Crystals of space group P4/mmm that contain iodine: band gap, lattice parameter a and formation energy

The values in this table are band gap, lattice parameter a and formation energy for 11 crystals of space group P4/mmm that contain iodine, calculated in the unnamed code at the PBE level.

| crystal | band gap (eV) | a (Å) | formation energy (eV/atom) |
|---|---|---|---|
| CaAg2IN | 0.000 | 4.5333 | −0.2136 |
| Cs2ZrI2F4 | 0.000 | 4.7081 | −2.3337 |
| Na2CaIN | 0.000 | 4.9601 | −0.6148 |
| NaHg2SI | 0.000 | 5.2986 | −0.4512 |
| Na2HgSI | 0.000 | 5.4916 | −0.8439 |
| K2CaIN | 0.000 | 5.8351 | −0.5376 |
| Tl2SnPbI6 | 0.776 | 6.2958 | −0.6167 |
| K2SnPbI6 | 0.822 | 6.3245 | −0.9843 |
| Rb2SnPbI6 | 0.841 | 6.3374 | −1.0341 |
| Cs2SnPbI6 | 0.871 | 6.3580 | −1.0973 |
| Ba2NaTlI6 | 2.400 | 6.7186 | −1.3687 |

Ba2NaTlI6 has the largest lattice parameter a, at 6.7186 Å, while CaAg2IN has the smallest, at 4.5333 Å. If you compare lattice parameters a and band gaps, the crystals with the larger lattice parameters a mostly also have the larger band gaps.

The lattice parameter a increases step by step along K2SnPbI6 6.3245 Å, Rb2SnPbI6 6.3374 Å, Cs2SnPbI6 6.3580 Å, where one element goes down the group. The mean lattice parameter a is 6.3289 Å for the 4 crystals that contain lead and 5.3636 Å for all the others.